Crystals of two elements, calculated minimum direct gaps

17 crystals of two elements. Columns: minimum direct gaps. Values calculated with LDA, run in PySCF. Relaxation was done separately, with r2SCAN. Mean atomic mass is not a calculated result. It follows from the formula.

```
crystal     structure  mean atomic mass (u)  minimum direct gap (eV)
BP           wurtzite                 20.89                     2.77
AlP       zinc blende                 28.98                     3.18
SrF2            P-62m                 41.87                     6.60
ZnS            P6_3mc                 48.72                     1.90
SnS              Pnma                 75.38                     1.11
GaN         rock salt                 41.87                     2.80
GaN          P4_2/mnm                 41.87                     1.87
BaO2             Pnma                 56.44                     3.44
GaN       zinc blende                 41.87                     1.68
TiO2           P6_222                 26.62                     3.36
GeTe        rock salt                100.11                     0.29
MgO         CsCl type                 20.15                     3.50
GeO2            I-42d                 34.88                     4.01
LiF         rock salt                 12.97                     9.16
OsAs2            Pnnm                113.36                     0.92
Na2Se    antifluorite                 41.65                     1.82
RuAs2            Pnnm                 83.64                     0.74
```

Range of minimum direct gap: from 0.29 eV for GeTe to 9.16 eV for LiF. Crystals with a higher mean atomic mass mostly have a smaller minimum direct gap.

Counterexample: mean atomic mass of SrF2 is higher than that of BP (41.87 u, 20.89 u), yet the minimum direct gap of SrF2 is larger (6.60 eV, 2.77 eV). BaO2 against Na2Se is a further case. The mean atomic mass of BaO2 is higher (56.44 u against 41.65 u), while its minimum direct gap, at 3.44 eV, is larger than the 1.82 eV found for Na2Se.